## Crystals of two elements: mean nearest-neighbour distance, density of states near the Fermi level and elastic constant C12

We use SIESTA with optB88-vdW to calculate the mean nearest-neighbour distance, density of states near the Fermi level and elastic constant C12 of 9 crystals of two elements. The table shows the results. The mean atomic mass does not come from the calculations. It follows directly from the chemical formula.

| crystal | mean nearest-neighbour distance (Å) | mean atomic mass (u) | DOS within 0.2 eV of the Fermi level (states/eV per atom) | C12 (GPa) |
|---|---|---|---|---|
| IrO2 (rutile) | 1.972 | 74.74 | 0.501 | 271.60 |
| Ti2Co (antifluorite) | 2.502 | 51.56 | 0.988 | 95.99 |
| MnNi3 (Cu3Au type) | 2.504 | 57.75 | 1.080 | 161.33 |
| SrSi2 (I4/mmm) | 2.524 | 47.93 | 0.444 | 19.70 |
| ScP (rock salt) | 2.655 | 37.97 | 0.124 | 38.33 |
| NaCu2 (cubic Laves) | 2.690 | 50.03 | 0.275 | 47.80 |
| TiZn3 (Cu3Au type) | 2.758 | 61.00 | 0.815 | 84.56 |
| IrPb (P6/mmm) | 2.865 | 199.71 | 0.461 | 100.14 |
| LiMg (CsCl type) | 2.971 | 15.62 | 0.414 | 24.37 |

As a rule, the table shows a higher mean atomic mass for crystals whose elastic constant C12 is higher. IrO2 does not follow this trend. Its elastic constant C12 is higher than that of IrPb (271.60 GPa against 100.14 GPa), but its mean atomic mass is lower (74.74 u against 199.71 u). IrO2 has the highest elastic constant C12 in the table (271.60 GPa), and SrSi2 has the lowest elastic constant C12 (19.70 GPa).